Calculations with AM05, run in SIESTA 5.4.2, provide the minimum direct gaps of the 10 crystals of three elements in the table below. A relaxation with PBEsol precedes these calculations and supplies the structures. The formula alone fixes the mean atomic mass, so this column does not depend on the calculations.

| crystal | structure | mean atomic mass (u) | minimum direct gap (eV) |
|---|---|---|---|
| Y3TaO7 | C222_1 | 50.88 | 3.72 |
| YAlO3 | P6_3/mmc | 32.78 | 4.01 |
| InBiS3 | P2_1/m | 84.00 | 1.52 |
| MgHfN2 | I4_1/amd | 57.70 | 0.64 |
| LaAlSe3 | R-3c | 80.56 | 0.70 |
| Cd3Te2Se | I-4m2 | 111.90 | 0.71 |
| Sr3ReH7 | P6_3/mmc | 41.47 | 1.17 |
| Sc2InN3 | I4/mmm | 41.13 | 0.46 |
| NiSi3P4 | I-42m | 33.36 | 0.49 |
| MgZn2O3 | P6_3mc | 33.84 | 1.54 |

The minimum direct gap ranges from 0.46 eV for Sc2InN3 to 4.01 eV for YAlO3. The mean atomic mass does not follow the minimum direct gap in any clear way here. Although the minimum direct gap of InBiS3 (1.52 eV) almost equals that of MgZn2O3 (1.54 eV), their mean atomic masses differ clearly: 84.00 u against 33.84 u. On average, the minimum direct gap is 3.09 eV for the 3 crystals that contain oxygen and 0.81 eV for the rest.